The table lists the band gap, mean nearest-neighbour distance and effective hole mass of 14 crystals of space group Pm that contain nitrogen, as calculated with PBEsol in VASP 6.6.1.

```
crystal	band gap (eV)	mean nearest-neighbour distance (Å)	hole mass (mₑ)
Y3Sc2InN6	0.50	2.2897	0.44
YSc6Ga3N10	0.77	2.1459	0.48
ZnAl2SnN4	0.78	1.9219	0.49
Sc6AlIn3N10	1.07	2.2091	0.57
Y3GaN4	1.15	2.1170	0.59
YScAl4N6	1.19	2.0905	0.42
Al2BAsN4	1.22	1.7553	1.14
Y2Al3B3N8	1.29	1.7403	1.47
Y3Al3Ga2N8	1.32	1.9621	1.52
La2Sc2N3F3	1.43	2.1963	1.43
AlGa5N6	2.04	1.9270	0.41
Al2InBN4	2.26	1.7542	0.76
HfSi5N8	2.90	1.7522	1.18
Li2SeC2SN2	4.03	1.4988	1.27
```

Crystals with a larger mean nearest-neighbour distance tend to have a smaller band gap. An exception is La2Sc2N3F3: its mean nearest-neighbour distance is larger than that of ZnAl2SnN4 (2.1963 Å against 1.9219 Å), yet its band gap is larger (1.43 eV against 0.78 eV). Among the crystals listed, the mean nearest-neighbour distance is largest for Y3Sc2InN6 at 2.2897 Å and smallest for Li2SeC2SN2 at 1.4988 Å. The mean nearest-neighbour distance of Y2Al3B3N8 (1.7403 Å) is close to that of HfSi5N8 (1.7522 Å), while the band gap differs markedly: 1.29 eV against 2.90 eV.

Whether all of these crystals can be made is not shown by calculations of this kind. Some of them exist only on paper.